### Films with (100) faces compared by work function, surface energy, mean nearest-neighbour distance and density of states near the Fermi level

This covers 7 films with (100) faces. The work function, surface energy, mean nearest-neighbour distance and density of states near the Fermi level in the table were all obtained from r2SCAN calculations in the unnamed plane-wave code.

\begin{tabular}{lrrrrrr}
\hline
crystal & crystal structure & film & work function (eV) & surface energy (J/m²) & mean nearest-neighbour distance (Å) & DOS within 0.2 eV of the Fermi level (states/eV per atom) \\
\hline
LaInO(100) & P4/nmm & 10.1 Å & 2.23 & 0.6 & 2.5167 & 0.2 \\
YIr2Si2(100) & I4/mmm & 10.0 Å & 4.50 & 2.2 & 2.4920 & 0.5 \\
ZrHfN(100) & Cmmm & 15.0 Å & 3.57 & 2.3 & 2.2224 & 0.6 \\
TiSiGe(100) & C2/c & 6.4 Å & 4.31 & 1.7 & 2.5586 & 0.6 \\
TaNbAsP(100) & Imm2 & 8.4 Å & 4.75 & 2.6 & 2.4932 & 0.6 \\
Sc5GeTe4(100) & I4/m & 13.7 Å & 3.19 & 0.8 & 2.7568 & 0.7 \\
PaSb2(100) & P4/nmm & 10.7 Å & 4.23 & 1.1 & 3.0727 & 0.8 \\
\hline
\end{tabular}

Going up in surface energy, the work function mostly goes up as well: a higher surface energy tends to come with a larger work function. ZrHfN(100) doesn't fit that tendency. Its surface energy is higher than that of TiSiGe(100) (2.3 J/m² against 1.7 J/m²), yet its work function is smaller (3.57 eV against 4.31 eV). Of all the crystals listed, TaNbAsP(100) has the highest surface energy and LaInO(100) the lowest surface energy: 2.6 J/m² and 0.6 J/m², respectively.